## Surface energy, work function and mean nearest-neighbour distance for a set of films that contain phosphorus

The table lists the surface energy, work function and mean nearest-neighbour distance of 18 films that contain phosphorus, calculated with PBE in the unnamed code.

```
crystal          crystal structure    film  surface energy (J/m²)  work function (eV)  mean nearest-neighbour distance (Å)
Nb2AsP(010)                   Imm2   5.1 Å                   2.47               4.393                                 2.52
CoWP(001)                     Pnma  10.1 Å                   2.40               4.330                                 2.26
NbCrP(001)                    Pnma   3.7 Å                   2.36               4.122                                 2.40
Ta2AsP(100)                   Imm2  10.1 Å                   2.36               4.687                                 2.51
TaNbAsP(100)                  Imm2   6.7 Å                   2.34               4.639                                 2.49
WP(001)                       Pnma  12.5 Å                   2.14               4.820                                 2.46
NbPS(001)                     Immm  18.0 Å                   1.17               5.132                                 2.47
Ru2SbP(100)                 Pmn2_1   7.9 Å                   1.16               4.663                                 2.41
Sr2Cu6P5(101)               I4/mmm  12.2 Å                   0.79               3.966                                 2.46
AlBP2(100)                    C2/m  11.8 Å                   0.71               5.257                                 2.02
AlGaPN(11-20)                  R3m   5.2 Å                   0.62               4.510                                 1.93
Li2AuP(0001)              P6_3/mmc   7.8 Å                   0.39               1.811                                 2.51
Au2PbP2(110)                  Cmcm   6.4 Å                   0.36               4.584                                 2.44
Sr2SnBiP2(110)                P4mm   6.3 Å                   0.33               3.756                                 2.69
AlIn2SbP2(100)                I4mm   7.4 Å                   0.32               4.882                                 2.52
In3AsP2(110)                  P4mm   8.5 Å                   0.31               4.307                                 2.59
In2BSb2P(11-20)               P3m1   6.3 Å                   0.24               4.134                                 2.36
NiPb3P4(100)                 I-42m  14.8 Å                   0.23               4.232                                 2.39
```

AlBP2(100) and Li2AuP(0001) mark the two ends of the work function range, at 5.257 eV and 1.811 eV respectively. Within this set, the surface energy gives no useful indication of the work function.